### Point defects in crystals that contain titanium: distance to the site's neighbours and change in volume per atom

This table contains calculated values of distance to the site's neighbours and change in volume per atom for 19 point defects in crystals that contain titanium. The calculations used GFN1-xTB and were carried out in tblite.

```
crystal,crystal structure,defect,mean distance to neighbours (Å),change in volume (%)
HfTi4N4,I4/m,"Bi-doped, cell of 36 atoms",2.2923,2.41
Ti5WC6,C2/m,"Cl-doped, cell of 36 atoms",2.3618,3.84
TiC,rock salt,"O-doped, cell of 32 atoms",2.1779,0.01
ScTi3N4,Cmmm,12.5% C,2.1152,1.08
Ti,Cmmm,"Sc-doped, +3% biaxial strain in the (10-10) plane, cell of 36 atoms",3.0642,-0.20
Ti2N,I4_1/amd,"Cl-doped, cell of 30 atoms",2.3424,3.74
Ti2C,R-3m,"P-doped, cell of 36 atoms",2.3879,2.82
Ti8C5,R-3m,"Sc-doped, cell of 26 atoms",2.3156,-0.04
HfTi3C3N,R3m,"Bi-doped, cell of 32 atoms",2.3385,1.13
Ti3CN2,C2/m,"As-doped, cell of 36 atoms",2.3852,2.56
Ti4CN3,Cmmm,8.33% F,2.2184,1.59
Ti5CN4,R-3m,25% O,2.1734,2.10
Ti2CN,R-3m,25% Pb,2.5841,10.05
TiMoS4,P-6m2,"Sb-doped, cell of 24 atoms",2.8050,-2.51
TiSi6C7,R3m,14.3% B,2.0718,3.30
TiS2,I4_1/amd,"Bi-doped, cell of 24 atoms",2.5619,2.59
Ti6CN5,P2/m,16.7% V,2.1366,-6.11
TiN,NiAs type,"Cl-doped, cell of 36 atoms",2.2908,3.53
Ti5C2N3,C2/m,"P-doped, cell of 30 atoms",2.3417,3.79
```

Sorting the entries by change in volume per atom does not produce any recognizable order in distance to the site's neighbours. Distance to the site's neighbours ranges from 2.0718 Å for TiSi6C7 with 14.3% B to 3.0642 Å for Sc-doped Ti.